### Calculated lattice parameters a of crystals of space group P-6m2 that contain nitrogen

Here are the lattice parameters a I calculated for 13 crystals of space group P-6m2 that contain nitrogen, using optB88-vdW as implemented in VASP. The column with the mean atomic mass needs no calculation, as it is fixed by the formula. Calculations of this kind don't show whether all of these crystals can actually be made, and some of them exist only on paper.

| crystal | a (Å) | mean atomic mass (u) |
|---|---|---|
| GaB5Sb3N3 | 3.37 | 44.3 |
| HfNbN2 | 3.03 | 74.9 |
| ScV2BrN2 | 3.12 | 42.5 |
| NbCrN2 | 2.87 | 43.2 |
| AlN | 3.14 | 20.5 |
| NbVN2 | 2.88 | 43.0 |
| ZrHf3N4 | 3.16 | 85.3 |
| Al2B2PN3 | 3.22 | 18.6 |
| GaN | 3.23 | 41.9 |
| B2SbN | 3.37 | 39.3 |
| ScBN2 | 3.22 | 20.9 |
| B2PN | 2.92 | 16.7 |
| TiNbN2 | 2.95 | 42.2 |

The 4 crystals that contain niobium have a mean lattice parameter a of 2.93 Å, while the others average 3.19 Å. As far as this table goes, the lattice parameter a shows no clear dependence on the mean atomic mass.